Calculated Fermi velocity and density of states near the Fermi level of crystals that contain carbon

The table holds Fermi velocity and density of states near the Fermi level for 8 crystals that contain carbon. The values come from AM05 calculations run in SIESTA. The geometries come from a prior relaxation with r2SCAN. Mean atomic mass comes from the formula alone, not from the calculations.

```
crystal  structure  mean atomic mass (u)  mean Fermi velocity (×10⁵ m/s)  DOS within 0.2 eV of the Fermi level (states/eV per atom)
NbVC          P3m1                    52                            2.35                                                        0.6
TiMoSiC        R3m                    46                            3.42                                                        0.8
TiTaSiC        R3m                    67                            4.39                                                        0.6
TiWSiC         R3m                    68                            3.76                                                        0.7
Zr2C          R-3m                    65                            3.84                                                        0.5
TiCrSiC        R3m                    35                            2.34                                                        0.9
Hf2C          R-3m                   123                            3.85                                                        0.6
TaAlSiC        R3m                    62                            6.50                                                        0.3
```

Crystals with a higher density of states near the Fermi level mostly have a lower Fermi velocity. Compare TiTaSiC with Zr2C: density of states near the Fermi level 0.6 states/eV per atom against 0.5 states/eV per atom, Fermi velocity 4.39 ×10⁵ m/s against 3.84 ×10⁵ m/s. The density of states near the Fermi level of TiTaSiC is higher, yet its Fermi velocity is higher. Replacing one element by the next one down its group raises the Fermi velocity each time: TiCrSiC 2.34 ×10⁵ m/s, TiMoSiC 3.42 ×10⁵ m/s, TiWSiC 3.76 ×10⁵ m/s.